## Results for crystals that contain cadmium: band gaps

I have now computed band gaps for 6 crystals that contain cadmium with rev-vdW-DF2, running VASP 6.6.1, and the results are collected in the following table. I did not relax the structures in this step. They come from an earlier relaxation with PBE+D3(BJ). The mean atomic mass in the table is not a calculated result. It follows directly from the formula of each crystal.

| crystal | structure | band gap (eV) | mean atomic mass (u) |
|---|---|---|---|
| CdPbTeSe | R3m | 0.762 | 131.55 |
| ZnCdP2S6 | C2 | 1.923 | 43.21 |
| ZnCdAs2S6 | C2 | 1.464 | 52.00 |
| ZnCdAsPS6 | P1 | 1.647 | 47.60 |
| Cd2Sb2Te5 | P-3m1 | 0.000 | 122.93 |
| CdSnO2 | P4mm | 0.445 | 65.78 |

As far as I can see, the mean atomic mass tends to run against the band gap: where the band gap is larger, the mean atomic mass is usually lower. The trend fails for CdPbTeSe and Cd2Sb2Te5. CdPbTeSe leads in band gap, 0.762 eV to 0.000 eV, and yet its mean atomic mass of 131.55 u is higher than the 122.93 u of Cd2Sb2Te5. The band gap ranges from 0.000 eV for Cd2Sb2Te5 to 1.923 eV for ZnCdP2S6. Averaged over the 3 crystals that contain sulfur, the band gap is 1.678 eV. For the rest it is 0.402 eV.